Calculated minimum optical phonon frequency and mean nearest-neighbour distance are given for 11 crystals of space group I-4m2 that contain arsenic. The calculations were done with MACE-MPA-0 in MACE. No calculation gives the mean atomic mass. It is read from the formula.

```
crystal     min. optical phonon at Γ (cm⁻¹)  mean atomic mass (u)  mean nearest-neighbour distance (Å)
Al5As4P                                76.5                  46.6                                 2.45
BaCoPdAs2                              62.4                  90.5                                 2.65
SrVNiAs2                               84.6                  69.4                                 2.61
Ga5As4P                                61.1                  67.9                                 2.46
Ga2InSbAs2                             57.9                  87.6                                 2.58
B3Sb2As                               102.0                  58.5                                 2.20
In3Sb2As                               43.7                 110.5                                 2.78
SnAs2Te2S2                           -252.1                  84.0                                 2.72
Ga5AsP2N2                              54.9                  51.3                                 2.19
SrNiAgAs2                             -31.4                  80.8                                 2.72
In5As4P                                44.8                  90.5                                 2.66
```

A tendency is seen between mean nearest-neighbour distance and minimum optical phonon frequency. Where the mean nearest-neighbour distance is larger, the minimum optical phonon frequency is mostly lower. SrVNiAs2 is an exception. Its mean nearest-neighbour distance is larger than that of Ga5AsP2N2 (2.61 Å against 2.19 Å). Yet its minimum optical phonon frequency, 84.6 cm⁻¹, is higher than that of Ga5AsP2N2, 54.9 cm⁻¹. Consider Al5As4P 76.5 cm⁻¹, Ga5As4P 61.1 cm⁻¹, In5As4P 44.8 cm⁻¹. One element is replaced by the next one down its group. The minimum optical phonon frequency falls every time. At the top of the range in minimum optical phonon frequency stands B3Sb2As, with 102.0 cm⁻¹. At the bottom stands SnAs2Te2S2, with -252.1 cm⁻¹.

Some phonon frequencies in the table are listed as negative. These are imaginary frequencies, and they show that the structure is unstable in this form.